Calculated values of the band gap, ionisation energy and electron affinity for 6 films with (10-10) faces are collected in the table. The calculations used revPBE+D3(BJ) in GPAW 26.7.0. The crystal structures were relaxed beforehand with PBE, a different method from the one used for these values.

```
crystal	crystal structure	film	band gap (eV)	ionisation energy (eV)	electron affinity (eV)
GaN(10-10)	wurtzite	11.2 Å	1.55	5.5	3.99
InP(10-10)	wurtzite	10.9 Å	1.10	5.0	3.94
Li4ICl3(10-10)	–	14 Å, I at the surface	3.70	5.4	1.73
Li4BrCl3(10-10)	–	14 Å, Br at the surface	5.07	6.5	1.44
LiCl(10-10)	–	14 Å, Cl at the surface	5.99	7.1	1.10
Li4Cl3F(10-10)	–	14 Å, F at the surface	6.15	6.7	0.54
```

Of all the crystals listed, LiCl(10-10) has the highest ionisation energy (7.1 eV) and InP(10-10) the lowest (5.0 eV). In most cases, a crystal with a larger band gap also has a higher ionisation energy. Li4ICl3(10-10) goes against this tendency. Its band gap is larger than that of GaN(10-10) (3.70 eV against 1.55 eV), yet its ionisation energy, 5.4 eV, is lower than the 5.5 eV of GaN(10-10).